For 9 crystals that contain iron, the Debye temperature, volume per atom and minimum optical phonon frequency were calculated with MACE-MPA-0 in MACE 0.3.16. The results are given in the following table. The mean atomic mass is not a calculated result. It follows directly from the chemical formula.

```
crystal       structure  elastic Debye temperature (K)  volume per atom (Å³)  min. optical phonon at Γ (cm⁻¹)  mean atomic mass (u)
FeBiSO2            P4mm                            319                 16.79                            106.5                    66
FePd3            I4/mmm                            340                 14.74                            130.3                    94
Fe3Au        Cu3Au type                            326                 13.52                            109.7                    91
MnFe2Ni6Pd3        Pmm2                            437                 12.57                             91.3                    70
CrFe3NiPt            Pm                            302                 12.46                             60.6                    79
Fe5Ni4Pt           Pmmm                            423                 12.00                             49.8                    71
CrFeNiCu           P4mm                            418                 11.54                            122.0                    58
FeCoNi2            P4mm                            454                 11.21                            122.8                    58
Ca2FeH6           Fm-3m                            654                  9.39                            196.7                    16
```

Of the crystals in the table, Ca2FeH6 has the highest Debye temperature, at 654 K, and CrFe3NiPt has the lowest, at 302 K. The volume per atom tends to decrease as the Debye temperature increases. Crystals whose Debye temperature is higher mostly show a smaller volume per atom. The tendency is not followed by FePd3 and CrFe3NiPt. Here FePd3 has the higher Debye temperature, 340 K compared with 302 K, while its volume per atom of 14.74 Å³ is larger than the value of 12.46 Å³ for CrFe3NiPt.